# Density of states near the Fermi level and Fermi velocity of crystals that contain hafnium

Below you'll find 7 crystals that contain hafnium with their density of states near the Fermi level and Fermi velocity. These are calculated values. The method was AM05, run in VASP 6.6.1. The geometries come from an earlier relaxation with r2SCAN. That is not the method behind the values here. The mean atomic mass is simply taken from the composition.

| crystal | DOS within 0.2 eV of the Fermi level (states/eV per atom) | mean Fermi velocity (×10⁵ m/s) | mean atomic mass (u) |
|---|---|---|---|
| HfVSiC (R3m) | 0.8 | 2.68 | 67 |
| HfCrN2 (P-3m1) | 0.4 | 3.72 | 65 |
| HfNbC (R3m) | 0.7 | 3.87 | 94 |
| Hf2PC (R3m) | 0.5 | 3.95 | 100 |
| ZrHfN2 (P-3m1) | 0.4 | 4.14 | 74 |
| Hf2CN (R3m) | 0.3 | 5.21 | 96 |
| HfTiCN (R3m) | 0.3 | 6.46 | 63 |

HfTiCN has the highest Fermi velocity in the table, at 6.46 ×10⁵ m/s. HfVSiC has the lowest, at 2.68 ×10⁵ m/s. Fermi velocity and density of states near the Fermi level mostly move in opposite directions. Where the Fermi velocity is higher, the density of states near the Fermi level is usually lower. Against this, Hf2PC has a higher Fermi velocity than HfCrN2 (3.95 ×10⁵ m/s against 3.72 ×10⁵ m/s). Its density of states near the Fermi level, 0.5 states/eV per atom, is higher than that of HfCrN2, 0.4 states/eV per atom.